The following data cover 15 films with (001) faces. For each, the table gives the ionisation energy, minimum direct gap and electron affinity, calculated with r2SCAN in VASP. The crystal structures were relaxed beforehand with PBE, a different method from the one used for the values here.

| crystal | crystal structure | film | ionisation energy (eV) | minimum direct gap (eV) | electron affinity (eV) |
|---|---|---|---|---|---|
| Sc2AlN3(001) | I4/mmm | 19.6 Å | 3.228 | 0.5 | 2.7 |
| YN(001) | rock salt | 14.7 Å | 3.351 | 0.6 | 2.8 |
| ScN(001) | rock salt | 9.0 Å | 3.679 | 0.5 | 3.2 |
| CdSb(001) | Pbca | 4.4 Å | 4.656 | 1.4 | 3.4 |
| PbS(001) | rock salt | 12.0 Å | 4.668 | 1.7 | 3.0 |
| KSbS2(001) | C2/c | 14.8 Å | 4.935 | 1.6 | 3.3 |
| Si(001) | C2/m | 11.1 Å, H-capped | 5.152 | 1.6 | 3.8 |
| MgH2(001) | rutile | 9.0 Å | 5.760 | 4.7 | 1.8 |
| Li2HIO(001) | Pnma | 9.9 Å | 6.024 | 4.4 | 1.7 |
| SnO2(001) | rutile | 6.5 Å | 7.231 | 1.1 | 6.1 |
| SiGeO4(001) | P2/c | 7.0 Å | 7.621 | 3.3 | 4.3 |
| HfGeO4(001) | I4_1/a | 7.9 Å | 7.907 | 4.3 | 3.9 |
| AlPO4(001) | P2_1 | 9.0 Å | 8.203 | 4.4 | 3.9 |
| SiO2(001) | P4_12_12 | 10.7 Å | 8.487 | 4.2 | 4.3 |
| GeSnO4(001) | P2/c | 5.1 Å | 8.966 | 3.3 | 5.8 |

Among these crystals the ionisation energy is highest for GeSnO4(001) and lowest for Sc2AlN3(001), with values of 8.966 eV and 3.228 eV. Broadly, the ionisation energy follows the minimum direct gap: a larger minimum direct gap mostly goes with a higher ionisation energy. One exception is MgH2(001). Its minimum direct gap is larger than that of GeSnO4(001) (4.7 eV against 3.3 eV), yet its ionisation energy is lower (5.760 eV against 8.966 eV). A mean ionisation energy of 7.777 eV is found for the 7 crystals that contain oxygen, against 4.429 eV for all other crystals in the table.